Computed volume per atom, formation energy and density of selected crystals of space group P3m1

Calculations with rev-vdW-DF2 in VASP provide the volume per atom, formation energy and density of the 17 crystals of space group P3m1 compiled below. Mean atomic masses were determined from the formulas and are not computed results. Whether each of these crystals can actually be made is not shown by such calculations. Some are known only on paper.

```
crystal     mean atomic mass (u)  volume per atom (Å³)  formation energy (eV/atom)  density (g/cm³)
VMo3Te3Se5                 93.04                  22.2                      -0.513             6.97
Ga2PBr                     62.58                  28.1                      -0.277             3.70
IrTeO                     111.94                  16.9                      -0.064            10.99
Ti4SeS7                    41.24                  19.5                      -1.426             3.51
W2TeS3                     98.58                  19.6                      -0.682             8.35
TaW2SnS8                   76.98                  19.3                      -0.767             6.63
ZrMoTe3S                  100.34                  25.7                      -0.700             6.47
ZrTiSeS3                   52.37                  21.2                      -1.466             4.10
SiGe3C2                    45.00                  15.5                       0.341             4.83
ZrTi3Se4S4                 56.58                  21.4                      -1.329             4.40
Ti3MoSe6S2                 64.79                  20.8                      -0.999             5.17
TaW3SeS7                   86.32                  18.6                      -0.961             7.70
VPtSnSe6                   93.17                  22.5                      -0.422             6.87
ReMoTe2SeS                108.07                  21.7                      -0.253             8.26
Si2SbAsTe5                 98.98                  27.8                       0.044             5.92
GePbSeC                    92.70                  20.0                       0.360             7.71
Mo2TeS3                    69.28                  19.5                      -0.791             5.90
```

Sorting the crystals by volume per atom does not produce any clear ordering in mean atomic mass.